### Calculated formation energy and density of crystals that contain bismuth

We calculate the formation energy and density of 6 crystals that contain bismuth with PBE in VASP, and the following table reports the results.

| crystal | structure | formation energy (eV/atom) | density (g/cm³) |
|---|---|---|---|
| AlGaBiAs | Pmm2 | -0.126 | 5.60 |
| ScBiO3 | R3c | -2.369 | 7.10 |
| Ca2Mg4Bi3Sb | Cm | -0.592 | 5.09 |
| La2Al3BiO9 | Cmmm | -2.882 | 7.15 |
| LiBiO3 | R-3 | -1.206 | 6.72 |
| SnBi2Te4 | Cmme | -0.141 | 6.89 |

The density spans a range from 5.09 g/cm³ for Ca2Mg4Bi3Sb to 7.15 g/cm³ for La2Al3BiO9. The formation energy and the density largely run against each other: where the formation energy is higher, the density is usually lower. One exception concerns AlGaBiAs and Ca2Mg4Bi3Sb: AlGaBiAs has the higher formation energy, -0.126 eV/atom compared with -0.592 eV/atom, but its density, 5.60 g/cm³, is higher than the 5.09 g/cm³ of Ca2Mg4Bi3Sb.

The densities from PBE are usually slightly too low, because the volumes it gives are slightly larger than measured.